### Calculated density and volume per atom of crystals of the NiAs type

We calculated the density and volume per atom of 11 crystals of the NiAs type with PBEsol, using the unnamed plane-wave code, and collected the results in the table. Unlike the other columns, the mean atomic mass comes from the chemical formula, not from the calculations.

| crystal | density (g/cm³) | mean atomic mass (u) | volume per atom (Å³) |
|---|---|---|---|
| SnPt | 13.0 | 156.90 | 20.04 |
| HfC | 13.0 | 95.25 | 12.19 |
| PtTe | 12.5 | 161.34 | 21.42 |
| PdTe | 9.2 | 117.01 | 21.03 |
| CuO | 7.2 | 39.77 | 9.22 |
| TlCl | 6.3 | 119.91 | 31.60 |
| BaO | 6.2 | 76.66 | 20.47 |
| NiS | 5.9 | 45.38 | 12.75 |
| SrO | 5.1 | 51.81 | 16.82 |
| SiN | 4.1 | 21.05 | 8.43 |
| CaO | 3.4 | 28.04 | 13.65 |

Among these crystals, SiN has the smallest volume per atom (8.43 Å³) and TlCl the largest (31.60 Å³). Compare the mean atomic mass and volume per atom columns: a higher mean atomic mass tends to go with a larger volume per atom. An exception is SnPt: its mean atomic mass is higher than that of PdTe (156.90 u against 117.01 u), yet its volume per atom is smaller (20.04 Å³ against 21.03 Å³).